## Band gap, ionisation energy and electron affinity in films with (001) faces that contain oxygen

The table below lists the band gap, ionisation energy and electron affinity of 11 films with (001) faces that contain oxygen, all calculated with LAK in VASP 6.6.1. The atomic positions and cell shapes were optimized in advance with another method, PBE.

| crystal | crystal structure | film | band gap (eV) | ionisation energy (eV) | electron affinity (eV) |
|---|---|---|---|---|---|
| GeO2(001) | P4_12_12 | 9.1 Å | 2.60 | 8.497 | 5.90 |
| SiO2(001) | P4_12_12 | 8.9 Å | 3.99 | 8.466 | 4.48 |
| NiWO4(001) | P2/c | 7.4 Å | 1.86 | 7.938 | 6.08 |
| KClO4(001) | – | 7 Å, O at the surface | 6.18 | 7.926 | 1.75 |
| TiO2(001) | C2/m | 12.7 Å | 3.03 | 7.311 | 4.28 |
| ZnSn2O5(001) | Cmcm | 10.4 Å | 1.18 | 6.899 | 5.72 |
| LiAlO2(001) | P4_12_12 | 9.4 Å | 4.36 | 6.669 | 2.30 |
| SnO2(001) | I4_1/amd | 20.8 Å | 0.42 | 6.666 | 6.24 |
| Ag2CO3(001) | P2_1/m | 15.0 Å | 1.17 | 6.428 | 5.25 |
| LuNbO4(001) | P2_1 | 10.7 Å | 2.85 | 4.090 | 1.24 |
| SrO(001) | rock salt | 10.4 Å | 2.69 | 3.835 | 1.15 |

The values of band gap span the interval between SnO2(001), at 0.42 eV, and KClO4(001), at 6.18 eV. In general, the band gap is smaller where the electron affinity is larger, with some exceptions. Not every pair follows this rule. With 4.48 eV against 1.15 eV, SiO2(001) has a larger electron affinity than SrO(001), but its band gap is larger: 3.99 eV compared with 2.69 eV.